**Crystals of space group Cmcm: calculated formation energy, effective hole mass and mean nearest-neighbour distance**

The table below lists the formation energy, effective hole mass and mean nearest-neighbour distance of 13 crystals of space group Cmcm, all of which were calculated with PBEsol in Quantum ESPRESSO 7.5.

\begin{tabular}{lrrr}
\hline
crystal & formation energy (eV/atom) & hole mass (mₑ) & mean nearest-neighbour distance (Å) \\
\hline
CsLiO & -1.37 & 3.21 & 2.129 \\
CsAgO & -0.77 & 0.66 & 2.338 \\
Y3ReO8 & -2.95 & 2.46 & 2.022 \\
MgTi2O5 & -3.10 & 1.05 & 1.886 \\
Li2SeO4 & -1.46 & 2.32 & 1.751 \\
TlCl & -0.97 & 0.45 & 2.944 \\
CsCu2Br3 & -0.90 & 1.55 & 2.616 \\
InBr & -0.74 & 0.24 & 2.990 \\
MgCrO4 & -2.20 & 2.02 & 1.712 \\
NaBBr4 & -0.98 & 2.17 & 2.181 \\
CaZrO3 & -3.38 & 0.96 & 2.144 \\
CsAuO & -0.82 & 0.73 & 2.329 \\
Ta3N5 & -1.18 & 0.53 & 1.995 \\
\hline
\end{tabular}

A general tendency emerges from the data, in that a higher formation energy is usually found in crystals with a larger mean nearest-neighbour distance. Not all crystals follow the trend, as CaZrO3 and Li2SeO4 show. The mean nearest-neighbour distance is larger for CaZrO3 (2.144 Å versus 1.751 Å), but the formation energy of CaZrO3, -3.38 eV/atom, is lower than that of Li2SeO4, -1.46 eV/atom. For NaBBr4 the mean nearest-neighbour distance is 2.181 Å and for CaZrO3 it is 2.144 Å, so the two hardly differ, yet the formation energy amounts to -0.98 eV/atom in the first case and -3.38 eV/atom in the second. The 8 crystals that contain oxygen have a mean formation energy of -2.01 eV/atom, while the remaining crystals average -0.95 eV/atom. The formation energy of InBr, -0.74 eV/atom, is the highest in the set, whereas that of CaZrO3, -3.38 eV/atom, is the lowest.